# Shortest interatomic distances of crystals of two elements

Using PBEsol in the unnamed code, we obtained the shortest interatomic distances of 8 crystals of two elements. The table shows them. The mean atomic mass is not a calculated result. It follows from the formula.

```
crystal           shortest distance (Å)  mean atomic mass (u)
TiH2 (P4/nmm)                      1.89                    17
Fe3B (Pnma)                        2.03                    45
BePd (CsCl type)                   2.42                    58
Mn3Sn (P6_3/mmc)                   2.43                    71
CuSe2 (Pnnm)                       2.36                    74
LuN (CsCl type)                    2.51                    94
MoRh (Pmma)                        2.69                    99
Cs3P (P6/mmm)                      3.45                   107
```

Cs3P has the largest shortest interatomic distance, 3.45 Å. TiH2 has the smallest shortest interatomic distance, 1.89 Å. Crystals with a larger shortest interatomic distance tend to have a higher mean atomic mass. Compare BePd with CuSe2. The shortest interatomic distance of BePd is larger, at 2.42 Å against 2.36 Å. But its mean atomic mass is lower, at 58 u against 74 u.